Results for crystals that contain fluorine: band gap and maximum atomic spin moment

The following table holds the band gap and maximum atomic spin moment of 12 crystals that contain fluorine. Each value was obtained from an r2SCAN+rVV10 calculation in the unnamed code. The structures used here come from an earlier relaxation with r2SCAN.

| crystal | structure | band gap (eV) | max. spin moment of an atom (μB) |
|---|---|---|---|
| CsLiCoF4 | P4/mmm | 0.0 | 2.5 |
| Ni2GeO4F2 | Pnma | 0.2 | 0.9 |
| LiCoF4 | P2_1/c | 1.1 | 3.1 |
| Na4CuPdF8 | P-1 | 1.2 | 0.8 |
| FeF2 | P4_2/mnm | 1.3 | 3.4 |
| CoF2 | P4_2/mnm | 1.7 | 2.6 |
| MnNiF6 | R-3 | 1.9 | 2.7 |
| In2NiF4 | I4/mmm | 2.1 | 1.7 |
| Cr2GeO4F2 | Pnma | 2.4 | 2.4 |
| MnF2 | P4_2/mnm | 2.9 | 4.2 |
| NiF2 | P4_2/mnm | 3.0 | 1.7 |
| Na3CrF6 | P-31c | 3.8 | 2.4 |

Of all crystals in the table, Na3CrF6 has the largest band gap, at 3.8 eV. The smallest band gap belongs to CsLiCoF4, at 0.0 eV. In these data, the band gap and the maximum atomic spin moment appear unrelated. A mean band gap of 0.9 eV holds for the 3 crystals that contain cobalt. The rest have a mean of 2.1 eV. A calculation of this kind does not prove that a crystal can be made. Some of the crystals here exist only on paper.